Below are Fermi velocity and Young's modulus of 15 crystals of the Cu3Au type. All values come from r2SCAN calculations run in VASP 6.6.1.

```
crystal  mean Fermi velocity (×10⁵ m/s)  Young's modulus (GPa)
Cs3Sr                               3.4                    3.1
Zr3Ga                               3.6                  145.3
Pt3Ru                               3.5                  296.1
TaHg3                               6.2                  114.9
AuPd3                               3.1                  132.8
La3Sn                               3.4                   61.1
ZrPd3                               2.6                  218.2
LuGa3                               8.3                  119.0
Cu3Pt                               6.0                  160.9
Ti3Hg                               2.3                  142.7
YGa3                                8.0                  105.3
NbCo3                               3.0                  366.4
Fe3Ge                               5.3                  190.1
Pd3Pt                               2.8                  135.6
Co3Au                               3.7                  224.9
```

Across these entries the Young's modulus and the Fermi velocity vary without a clear pattern between them. NbCo3 has the highest Young's modulus (366.4 GPa), Cs3Sr the lowest (3.1 GPa).